## Density, net spin moment per atom and degree of spin polarisation near the Fermi level in a set of crystals that contain iron

For 12 crystals that contain iron we calculated the density, net spin moment per atom and degree of spin polarisation near the Fermi level with WC, using SIESTA 5.4.2, and the results are collected in the following table.

| crystal | structure | density (g/cm³) | net moment per atom (μB) | degree of spin polarisation (%) |
|---|---|---|---|---|
| Sc2FeRuO6 | R3 | 5.3 | 0.4 | 57.97 |
| Sr2TaFeO6 | P4/mmm | 6.8 | 0.4 | 45.43 |
| Ti2FeRuO6 | R3 | 5.7 | 0.4 | 97.96 |
| KFe2BiAs | I4mm | 6.8 | 0.8 | 11.80 |
| LaFe3Sn2 | P6/mmm | 8.0 | 1.0 | 19.17 |
| FePt3 | Cu3Au type | 18.4 | 1.1 | 35.90 |
| FeCu | P4/mmm | 8.7 | 1.3 | 34.48 |
| FeCoNiPd | P2/m | 9.8 | 1.4 | 68.17 |
| FeNi | WC type | 8.8 | 1.6 | 53.10 |
| Fe2Ni | cubic Laves | 8.4 | 1.6 | 26.90 |
| Fe3Sn | Fm-3m | 8.9 | 1.7 | 44.98 |
| FeCo3 | Cu3Au type | 9.0 | 1.8 | 64.95 |

Crystals with a larger net spin moment per atom mostly have a higher density as well. Not every pair fits. FeNi has a net spin moment per atom of 1.6 μB and FePt3 one of 1.1 μB, so the net spin moment per atom of FeNi is larger, but the density of FeNi is lower: 8.8 g/cm³, compared with 18.4 g/cm³ for FePt3.